# Calculated band gaps of crystals that contain scandium

We calculated the band gaps of 12 crystals that contain scandium. The calculations used PW91 and were run in FLEUR MaX-R8.1. These calculations start from structures relaxed with a different method, PBE. The formula alone gives the mean atomic mass. No calculation was needed for it. PW91 usually gives band gaps that are smaller than measured values.

| crystal | mean atomic mass (u) | band gap (eV) |
|---|---|---|
| Sc3InN4 (R-3m) | 38.2 | 0.7 |
| Sc3InN4 (Pm-3m) | 38.2 | 0.5 |
| LiScF4 (R-3m) | 21.3 | 5.9 |
| ScRu (CsCl type) | 73.0 | 0.0 |
| Sc3InN4 (C2/m) | 38.2 | 1.0 |
| ScF3 (ReO3 type) | 25.5 | 6.1 |
| ScIn3N4 (Pm-3m) | 55.7 | 0.0 |
| YScAl2N4 (Pmm2) | 30.5 | 0.9 |
| Sc4AlN5 (R-3m) | 27.7 | 0.2 |
| Sc5InN6 (Cmmm) | 35.3 | 0.4 |
| Y2Sc4AlInN8 (P-1) | 38.2 | 0.7 |
| ScGa2InN4 (Pmmm) | 44.4 | 0.0 |

Of the crystals in the table, 9 contain nitrogen. They average 0.5 eV in band gap. The remaining crystals average 4.0 eV. As a tendency, the band gap is smaller in crystals whose mean atomic mass is higher. Sc3InN4 (C2/m) and Sc4AlN5 go against this. Sc3InN4 (C2/m) has a higher mean atomic mass (38.2 u against 27.7 u), yet its band gap is larger (1.0 eV against 0.2 eV).